# Table of density of states near the Fermi level and Fermi velocity for crystals of two elements

For 15 crystals of two elements, this entry gives density of states near the Fermi level and Fermi velocity as obtained from PBE calculations in PySCF 2.15.1. The geometries used here come from an earlier relaxation with PBEsol. Unlike the other columns, the mean atomic mass requires no calculation beyond the formula.

```json
[
  {"crystal": "ErSc (WC type)", "DOS within 0.2 eV of the Fermi level (states/eV per atom)": 6.33, "mean atomic mass (u)": 106.11, "mean Fermi velocity (×10⁵ m/s)": 0.6},
  {"crystal": "CoCl3 (ReO3 type)", "DOS within 0.2 eV of the Fermi level (states/eV per atom)": 1.51, "mean atomic mass (u)": 41.32, "mean Fermi velocity (×10⁵ m/s)": 2.3},
  {"crystal": "TaCo3 (Cu3Au type)", "DOS within 0.2 eV of the Fermi level (states/eV per atom)": 0.89, "mean atomic mass (u)": 89.44, "mean Fermi velocity (×10⁵ m/s)": 2.7},
  {"crystal": "NbC (WC type)", "DOS within 0.2 eV of the Fermi level (states/eV per atom)": 0.78, "mean atomic mass (u)": 52.46, "mean Fermi velocity (×10⁵ m/s)": 3.8},
  {"crystal": "BaPb (Cmcm)", "DOS within 0.2 eV of the Fermi level (states/eV per atom)": 0.42, "mean atomic mass (u)": 172.26, "mean Fermi velocity (×10⁵ m/s)": 3.9},
  {"crystal": "GdC (rock salt)", "DOS within 0.2 eV of the Fermi level (states/eV per atom)": 1.02, "mean atomic mass (u)": 84.63, "mean Fermi velocity (×10⁵ m/s)": 4.4},
  {"crystal": "SbTe (P6_3/mmc)", "DOS within 0.2 eV of the Fermi level (states/eV per atom)": 0.70, "mean atomic mass (u)": 124.68, "mean Fermi velocity (×10⁵ m/s)": 5.2},
  {"crystal": "AuSe (C2/m)", "DOS within 0.2 eV of the Fermi level (states/eV per atom)": 0.17, "mean atomic mass (u)": 137.97, "mean Fermi velocity (×10⁵ m/s)": 5.2},
  {"crystal": "BaSi2 (P6/mmm)", "DOS within 0.2 eV of the Fermi level (states/eV per atom)": 0.53, "mean atomic mass (u)": 64.50, "mean Fermi velocity (×10⁵ m/s)": 5.6},
  {"crystal": "NiSi (Pmmn)", "DOS within 0.2 eV of the Fermi level (states/eV per atom)": 0.28, "mean atomic mass (u)": 43.39, "mean Fermi velocity (×10⁵ m/s)": 5.8},
  {"crystal": "Al3Rh (Cu3Au type)", "DOS within 0.2 eV of the Fermi level (states/eV per atom)": 0.31, "mean atomic mass (u)": 45.96, "mean Fermi velocity (×10⁵ m/s)": 6.1},
  {"crystal": "TaAl3 (P4/mmm)", "DOS within 0.2 eV of the Fermi level (states/eV per atom)": 0.38, "mean atomic mass (u)": 65.47, "mean Fermi velocity (×10⁵ m/s)": 6.2},
  {"crystal": "AlAs (NiAs type)", "DOS within 0.2 eV of the Fermi level (states/eV per atom)": 0.21, "mean atomic mass (u)": 50.95, "mean Fermi velocity (×10⁵ m/s)": 6.5},
  {"crystal": "NbW (CsCl type)", "DOS within 0.2 eV of the Fermi level (states/eV per atom)": 0.57, "mean atomic mass (u)": 138.37, "mean Fermi velocity (×10⁵ m/s)": 8.5},
  {"crystal": "PtBi (NiAs type)", "DOS within 0.2 eV of the Fermi level (states/eV per atom)": 0.47, "mean atomic mass (u)": 202.03, "mean Fermi velocity (×10⁵ m/s)": 8.8}
]
```

Between AuSe, at 0.17 states/eV per atom, and ErSc, at 6.33 states/eV per atom, lie all other densities of states near the Fermi level of the table. In most cases, a crystal whose density of states near the Fermi level is higher has a lower Fermi velocity. Compared with AuSe, NbW has a higher density of states near the Fermi level, 0.57 states/eV per atom against 0.17 states/eV per atom. Even so, its Fermi velocity of 8.5 ×10⁵ m/s is higher than that of AuSe, 5.2 ×10⁵ m/s.